Calculated values of maximum zone-centre phonon frequency without LO shift, volume per atom, minimum optical phonon frequency and density for 12 crystals that contain antimony are collected in the table. The calculations used PBEsol in VASP 6.6.1.

| crystal | structure | max. phonon at Γ, no LO shift (cm⁻¹) | volume per atom (Å³) | min. optical phonon at Γ (cm⁻¹) | density (g/cm³) |
|---|---|---|---|---|---|
| SrSbP | P4/nmm | 353.92 | 28.09 | -75.86 | 4.737 |
| LaPtSb | P-6m2 | 189.91 | 24.66 | -39.65 | 10.230 |
| AlGaIn2Sb4 | P-42m | 297.51 | 31.67 | 39.91 | 5.330 |
| Al4Sb3P | R3m | 413.80 | 26.97 | 41.99 | 3.880 |
| SrHfSb2Te2 | P4mm | 153.93 | 27.60 | 51.16 | 7.668 |
| AlSb | Pa-3 | 296.83 | 26.55 | 53.31 | 4.651 |
| SrCd2SbP | P3m1 | 215.04 | 26.36 | 56.86 | 5.861 |
| Al2SbAs2P | Cm | 446.30 | 24.91 | 65.54 | 3.962 |
| Ga2SbAsN2 | P3m1 | 565.06 | 17.11 | 70.93 | 5.890 |
| AlIn2SbN4 | I-4 | 609.29 | 14.77 | 73.79 | 6.104 |
| SrSbH | R3m | 1636.76 | 25.25 | 107.82 | 4.612 |
| ScSbO4 | Cmmm | 755.19 | 11.90 | 112.42 | 5.364 |

A tendency is clear: where the minimum optical phonon frequency is higher, the volume per atom is mostly smaller. Against the trend, the volume per atom of AlSb (26.55 Å³) is larger than that of LaPtSb (24.66 Å³), even though the minimum optical phonon frequency of AlSb is higher, 53.31 cm⁻¹ against -39.65 cm⁻¹. In SrSbH versus Ga2SbAsN2 the tendency breaks down too. Although SrSbH has the higher minimum optical phonon frequency, at 107.82 cm⁻¹ against 70.93 cm⁻¹, the volume per atom of SrSbH (25.25 Å³) is larger than that of Ga2SbAsN2 (17.11 Å³). Looking at the volume per atom alone, the range runs from 11.90 Å³ for ScSbO4 to 31.67 Å³ for AlGaIn2Sb4.

Negative values in the table of phonon frequencies are to be read as imaginary frequencies, and they show that the structure is not stable in this form.